Outward shift of the neighbours and maximum shift of a host atom for a set of point defects in crystals that contain oxygen

Below, 9 point defects in crystals that contain oxygen are compared by their outward shift of the neighbours and maximum shift of a host atom. Every entry is a calculated result, obtained with CHGNet 0.3.0+D3(BJ) in the chgnet package.

| crystal | crystal structure | defect | mean outward shift of neighbours (Å) | max. shift of a host atom (Å) |
|---|---|---|---|---|
| NiO2 | P-3m1 | Ni vacancy, −0.5% biaxial strain in the (0001) plane, cell of 26 atoms | 0.02 | 0.04 |
| ZrHfSi2O8 | I-4m2 | Zr-on-Hf antisite, cell of 48 atoms | 0.02 | 0.02 |
| NaCoO2 | R-3m | Na vacancy, cell of 27 atoms | 0.03 | 0.11 |
| NaCrO2 | R-3m | Na vacancy, cell of 27 atoms | 0.04 | 0.09 |
| AlInCdO4 | Imma | In vacancy, cell of 27 atoms | 0.05 | 0.14 |
| SrTiO3 | P4/mmm | O vacancy (site 1 of 2), +1.5% biaxial strain in the (001) plane, cell of 29 atoms | 0.07 | 0.19 |
| LiCo3O6 | C2/m | Co vacancy (site 2 of 2), cell of 29 atoms | 0.14 | 1.70 |
| ZnSiO3 | R32 | Si vacancy, cell of 39 atoms | 0.20 | 0.30 |
| MgZnO2 | P3m1 | Zn vacancy (site 3 of 3), cell of 35 atoms | 0.27 | 0.48 |

A larger outward shift of the neighbours usually goes together with a larger maximum shift of a host atom in this table. The Na vacancy in NaCrO2 and the Na vacancy in NaCoO2 run against this tendency. The Na vacancy in NaCrO2 has the larger outward shift of the neighbours (0.04 Å against 0.03 Å), yet its maximum shift of a host atom is smaller (0.09 Å against 0.11 Å).